# Crystals that contain magnesium: density and effective electron mass

Listed are 16 crystals that contain magnesium with their density and effective electron mass, as calculated with r2SCAN in VASP.

```json
[
  {"crystal": "MgPb2Te2Se", "structure": "I4/mmm", "density (g/cm³)": 6.8, "electron mass (mₑ)": 0.214},
  {"crystal": "Sr2MgPb2O7", "structure": "P-42_1m", "density (g/cm³)": 5.8, "electron mass (mₑ)": 0.421},
  {"crystal": "Mg2Zn3Cd2HgTe8", "structure": "Cm", "density (g/cm³)": 5.4, "electron mass (mₑ)": 0.120},
  {"crystal": "MgAl2SnO6", "structure": "R32", "density (g/cm³)": 5.1, "electron mass (mₑ)": 0.362},
  {"crystal": "MgZn8CdSe10", "structure": "P3m1", "density (g/cm³)": 5.1, "electron mass (mₑ)": 0.137},
  {"crystal": "Mg2PbTe2Se", "structure": "Imm2", "density (g/cm³)": 4.6, "electron mass (mₑ)": 0.565},
  {"crystal": "Mg3NiO4", "structure": "Pm-3m", "density (g/cm³)": 4.4, "electron mass (mₑ)": 1.431},
  {"crystal": "Mg2Ge2SbAs3", "structure": "C2", "density (g/cm³)": 4.3, "electron mass (mₑ)": 0.097},
  {"crystal": "BaMgBr2F2", "structure": "Cm", "density (g/cm³)": 4.2, "electron mass (mₑ)": 0.910},
  {"crystal": "Y2MgTe4", "structure": "P-6m2", "density (g/cm³)": 4.2, "electron mass (mₑ)": 0.975},
  {"crystal": "Mg6Sb3As", "structure": "R-3m", "density (g/cm³)": 3.5, "electron mass (mₑ)": 0.260},
  {"crystal": "Y2Mg3As4", "structure": "P-43m", "density (g/cm³)": 3.5, "electron mass (mₑ)": 0.430},
  {"crystal": "MgCdS2", "structure": "R3m", "density (g/cm³)": 3.5, "electron mass (mₑ)": 0.219},
  {"crystal": "MgZn3Cl8", "structure": "Immm", "density (g/cm³)": 3.3, "electron mass (mₑ)": 0.392},
  {"crystal": "Mg3Be3Cd2S8", "structure": "Cmm2", "density (g/cm³)": 3.0, "electron mass (mₑ)": 0.278},
  {"crystal": "CaMg2CdS4", "structure": "Cm", "density (g/cm³)": 2.7, "electron mass (mₑ)": 0.278}
]
```

The effective electron mass varies without clear regard to the density. Averaged over the 3 crystals that contain oxygen, the effective electron mass is 0.738 mₑ. For the rest it is 0.375 mₑ. The effective electron mass ranges from 0.097 mₑ for Mg2Ge2SbAs3 to 1.431 mₑ for Mg3NiO4.